I calculated the effective electron mass, minimum direct gap and effective hole mass of 7 crystals of two elements with MS2. The program used was GPAW. The results are collected in the table. These calculations start from structures that had already been relaxed with PBEsol. The mean atomic mass column was not calculated. It comes from the formula of each crystal.

```
crystal  structure  electron mass (mₑ)  mean atomic mass (u)  minimum direct gap (eV)  hole mass (mₑ)
InBr          Cmcm                 0.2                    97                    1.108           0.236
Cu2O         Pn-3m                 1.0                    48                    0.721           0.319
SnO2        rutile                 0.2                    50                    1.401           1.434
InCl          Cmcm                 0.2                    75                    1.073           0.297
InI           Cmcm                 0.2                   121                    1.075           0.180
K3Bi         Fm-3m                 0.1                    82                    0.542           0.280
Li3Bi        Fm-3m                 0.3                    57                    1.180           0.214
```

The mean atomic mass and the effective hole mass seem to move in opposite directions. There may be exceptions to this. One exception can be seen when K3Bi is compared with Li3Bi. K3Bi has the higher mean atomic mass, 82 u against 57 u. But its effective hole mass is larger, 0.280 mₑ against 0.214 mₑ. In the series InCl 0.297 mₑ, InBr 0.236 mₑ, InI 0.180 mₑ, one element is replaced by the next one down its group. Each step decreases the effective hole mass. Among these crystals, the effective hole mass is largest for SnO2, with 1.434 mₑ. It is smallest for InI, with 0.180 mₑ.